## Minimum direct gap, electron affinity and ionisation energy of films with (100) faces

The table lists the minimum direct gap, electron affinity and ionisation energy of 10 films with (100) faces. All values were calculated with PBE0@PBE in GPAW 26.7.0. Relaxation of the structures was done earlier, with PBEsol.

```
crystal         crystal structure             film  minimum direct gap (eV)  electron affinity (eV)  ionisation energy (eV)
Si2Ge3Sn(100)               I-4m2  8.1 Å, H-capped                     2.16                    2.88                     5.0
TeSe5(100)                     C2            5.3 Å                     2.18                    4.98                     6.5
Ga3SbAs2(100)                Imm2            8.3 Å                     2.32                    3.35                     5.5
Al2GaP2N(100)                Imm2            3.6 Å                     2.88                    3.43                     6.3
Y2Si3N4O3(100)            P-42_1m            7.6 Å                     3.43                    2.23                     5.6
MgSiN2(100)                Pna2_1           13.2 Å                     4.39                    1.83                     6.1
HfMoO5(100)                Pmn2_1            7.7 Å                     4.83                    4.07                     8.6
LiSbBr2F2(100)             Pmn2_1            3.9 Å                     4.84                    3.01                     7.9
LaTaSi2O8(100)              I-4m2           10.3 Å                     5.76                    2.88                     8.6
HfO2(100)                P4_2/nmc           10.7 Å                     6.34                    1.00                     7.3
```

Crystals with a higher ionisation energy mostly have a larger minimum direct gap. One exception is TeSe5(100). It has a higher ionisation energy than Y2Si3N4O3(100) (6.5 eV against 5.6 eV), but a smaller minimum direct gap (2.18 eV against 3.43 eV). A further exception is HfMoO5(100) compared with HfO2(100). The ionisation energy of HfMoO5(100) is higher, 8.6 eV compared with 7.3 eV. Yet its minimum direct gap, 4.83 eV, is smaller than the 6.34 eV of HfO2(100).